For 6 crystals of three elements we calculated the formation energy and volume per atom with SevenNet-l3i5 in SevenNet 0.13.0, and the table collects those values. The mean atomic mass column is just worked out from the formula of each crystal.

| crystal | formation energy (eV/atom) | mean atomic mass (u) | volume per atom (Å³) |
|---|---|---|---|
| MnCdTe2 (I-42d) | -0.29 | 106 | 34.21 |
| CoNi3Si8 (Imma) | -0.40 | 38 | 13.16 |
| MnCu7Sb4 (Amm2) | 0.03 | 82 | 16.71 |
| SnSiO4 (I4_1md) | -1.99 | 35 | 10.34 |
| ZnGeO3 (R-3) | -1.55 | 37 | 10.34 |
| W3MoB8 (P3m1) | -0.38 | 61 | 9.28 |

The formation energy spans from -1.99 eV/atom for SnSiO4 up to 0.03 eV/atom for MnCu7Sb4. There's a tendency here. Where the mean atomic mass is higher, the formation energy is usually higher as well. Not every crystal fits, though. MnCdTe2 has a mean atomic mass of 106 u against 82 u for MnCu7Sb4, but its formation energy, at -0.29 eV/atom, is lower than the 0.03 eV/atom of MnCu7Sb4.